### Birefringence, elastic constant C12 and Poisson's ratio across a set of crystals that contain zinc

The table below gives the birefringence, elastic constant C12 and Poisson's ratio of 10 crystals that contain zinc, calculated with PBEsol in the unnamed code.

| crystal | structure | birefringence, extraordinary less ordinary index | C12 (GPa) | Poisson's ratio |
|---|---|---|---|---|
| ZnSiO3 | R3c | -0.028 | 192 | 0.26 |
| HfZn2SiO6 | R3 | -0.034 | 175 | 0.29 |
| Zn4BeSe5 | I-4 | 0.003 | 45 | 0.29 |
| Mg3ZnC4N8 | R-3m | 0.628 | 52 | 0.38 |
| Zn3BeS4 | P-43m | 0.000 | 66 | 0.29 |
| Zn2BeSe2S | P3m1 | 0.005 | 49 | 0.30 |
| ZrZnN2 | P3m1 | -0.310 | 133 | 0.31 |
| ZnAlGaSe4 | I-4 | 0.026 | 29 | 0.25 |
| Zn3Be2SeS4 | R3m | 0.030 | 55 | 0.29 |
| CsZnF3 | cubic perovskite | 0.000 | 59 | 0.30 |

In most cases, going to a crystal with a higher birefringence brings a lower elastic constant C12. A counterexample is Zn3Be2SeS4, which has a higher birefringence than Zn4BeSe5 (0.030 against 0.003) and still an elastic constant C12 that is higher (55 GPa against 45 GPa). ZnSiO3 and ZrZnN2 likewise do not follow the tendency. With -0.028, ZnSiO3 has the higher birefringence (compared with -0.310 for ZrZnN2), but the elastic constant C12 of ZnSiO3 is higher, 192 GPa as opposed to 133 GPa. Of all the crystals listed, Mg3ZnC4N8 has the highest birefringence (0.628) and ZrZnN2 the lowest (-0.310). These results do not tell us whether each crystal can be made. Some of them exist only as calculations.